**Crystals of space group R3m: volume per atom, elastic constant C11, elastic constant C44 and Young's modulus**

This table contains calculated values of volume per atom, elastic constant C11, elastic constant C44 and Young's modulus for 15 crystals of space group R3m. All calculations were done in UPET 0.3.1 using PET-OMat-S.

| crystal | volume per atom (Å³) | C11 (GPa) | C44 (GPa) | Young's modulus (GPa) |
|---|---|---|---|---|
| HfTi4V2N7 | 9.69 | 438.5 | 175 | 371.79 |
| TaSi7C8 | 10.95 | 430.6 | 86 | 324.11 |
| TaNbMoC2 | 12.55 | 459.3 | 105 | 321.07 |
| Co3Ni3Pt | 11.76 | 375.6 | 77 | 249.67 |
| ZnSiN2 | 10.76 | 303.8 | 77 | 229.82 |
| LiFe3Co3Si4 | 11.56 | 309.7 | 65 | 214.59 |
| ZnGeN2 | 11.95 | 265.7 | 69 | 197.96 |
| Hf2CoNiSi2 | 16.06 | 246.0 | 81 | 191.23 |
| In2B2SbAsN2 | 16.47 | 178.6 | 34 | 129.97 |
| Al2Ga3P4N | 18.95 | 144.9 | 43 | 117.23 |
| Al2In3AsP4 | 24.63 | 114.5 | 30 | 87.04 |
| HfSeS | 24.73 | 86.0 | 24 | 67.37 |
| AlIn3SbAs3 | 29.70 | 80.5 | 22 | 61.75 |
| Be2Cd3S5 | 21.18 | 81.0 | 22 | 59.99 |
| Mg2TeS | 28.39 | 65.8 | 10 | 36.75 |

- There is a tendency for the Young's modulus to be higher in crystals whose elastic constant C11 is higher.
- One exception is TaNbMoC2. Its elastic constant C11 is higher than that of HfTi4V2N7 (459.3 GPa against 438.5 GPa), but its Young's modulus, 321.07 GPa, is lower than that of HfTi4V2N7, 371.79 GPa.
- Averaged over the 3 crystals that contain sulfur, the Young's modulus is 54.70 GPa, compared with 208.02 GPa for the remaining crystals.
- HfTi4V2N7 has the highest Young's modulus (371.79 GPa) and Mg2TeS the lowest (36.75 GPa).

Whether all of these crystals can actually be made is not shown by such calculations. Several exist only on paper.